The distance to the site's neighbours, change in volume per atom and density of states near the Fermi level of 11 point defects in crystals that contain oxygen were computed in the unnamed plane-wave code at the HISS level and are listed here.

| crystal | crystal structure | defect | mean distance to neighbours (Å) | change in volume (%) | DOS within 0.4 eV of the Fermi level (states/eV per atom) |
|---|---|---|---|---|---|
| IrO2 | rutile | 25% Se | 1.8235 | -1.3 | 0.23 |
| Ti2O | CdI2 type | S-doped, cell of 27 atoms | 2.2555 | 3.7 | 0.24 |
| Nb4O5 | P4_2/nmc | W-doped, cell of 36 atoms | 2.1108 | -0.4 | 0.12 |
| SrCu2O3 | Cmmm | 5.56% F | 2.1161 | 0.9 | 0.21 |
| SrCuO2 | P4/mmm | 12.5% Al | 1.8195 | 0.5 | 0.12 |
| Sr2RuO4 | I4/mmm | 25% Cl | 2.4838 | 32.6 | 0.10 |
| Sr2Cu3O5 | Cmmm | N-doped, cell of 40 atoms | 1.8651 | -1.6 | 0.13 |
| RuO2 | P4_2/mnm | C-doped, cell of 24 atoms | 1.9204 | 1.2 | 0.05 |
| NbO | Pm-3m | 8.33% W | 2.0566 | -0.6 | 0.25 |
| Ba2Nb5O9 | P4/mmm | Sb-doped, cell of 32 atoms | 2.2822 | 3.9 | 0.14 |
| CdO | rock salt | S-doped, cell of 32 atoms | 2.5100 | 3.3 | 0.00 |

Of all entries, Sr2RuO4 with 25% Cl reaches the largest change in volume per atom (32.6 %) and N-doped Sr2Cu3O5 the smallest (-1.6 %). Where the distance to the site's neighbours is larger, the change in volume per atom is usually larger too. The tendency fails for W-doped Nb4O5 and C-doped RuO2. Although W-doped Nb4O5 has the larger distance to the site's neighbours, 2.1108 Å against 1.9204 Å, its change in volume per atom of -0.4 % is smaller than the 1.2 % of C-doped RuO2. N-doped Sr2Cu3O5 is a further exception. Its distance to the site's neighbours is larger than that of SrCuO2 with 12.5% Al (1.8651 Å against 1.8195 Å), yet its change in volume per atom is smaller than that of SrCuO2 with 12.5% Al (-1.6 % against 0.5 %). For Sr2RuO4 with 25% Cl, the distance to the site's neighbours is 2.4838 Å and the change in volume per atom 32.6 %. For S-doped CdO, these are 2.5100 Å and 3.3 %, close in the first but not in the second.